Calculation results for crystals of two elements, Fermi velocity and density of states near the Fermi level

FLEUR MaX-R8.1 was used with PBEsol to calculate the Fermi velocity and density of states near the Fermi level of 17 crystals of two elements. The table gives the results. The crystal structures were relaxed beforehand with PBE. The mean atomic mass was worked out from the formula. The calculations did not produce it.

| crystal | structure | mean atomic mass (u) | mean Fermi velocity (×10⁵ m/s) | DOS within 0.2 eV of the Fermi level (states/eV per atom) |
|---|---|---|---|---|
| Hf2Pd | I4/mmm | 154.47 | 4.503 | 0.651 |
| W2Ge | I4/mmm | 146.77 | 3.984 | 0.838 |
| NbIr | P4/mmm | 142.56 | 6.076 | 0.825 |
| HfRu | CsCl type | 139.78 | 6.939 | 0.232 |
| ErY | WC type | 128.08 | 0.483 | 8.867 |
| IrMo2 | fluorite | 128.04 | 3.646 | 1.028 |
| CoPt | R-3m | 127.01 | 3.816 | 1.097 |
| TiW | Cmmm | 115.85 | 3.999 | 1.409 |
| WP | WC type | 107.41 | 6.583 | 0.399 |
| ErS | NiAs type | 99.66 | 0.259 | 7.734 |
| TaNi2 | I4/mmm | 99.45 | 4.131 | 0.445 |
| NbRh | P4/mmm | 97.91 | 5.907 | 0.843 |
| ZrCu | CsCl type | 77.39 | 2.919 | 1.415 |
| TiGa3 | I4/mmm | 64.26 | 5.383 | 0.376 |
| TiSe | NiAs type | 63.42 | 2.401 | 0.622 |
| GaNi3 | Cu3Au type | 61.45 | 2.133 | 1.062 |
| YS | rock salt | 60.48 | 8.675 | 0.458 |

For YS, the Fermi velocity is 8.675 ×10⁵ m/s. No other crystal here reaches that. At the other end stands ErS, with 0.259 ×10⁵ m/s. In most pairs of crystals, the one with the higher Fermi velocity has the lower density of states near the Fermi level. Check TiW and TiSe for yourself. TiW has the higher Fermi velocity (3.999 ×10⁵ m/s, against 2.401 ×10⁵ m/s for TiSe), yet its density of states near the Fermi level (1.409 states/eV per atom) is higher than that of TiSe (0.622 states/eV per atom).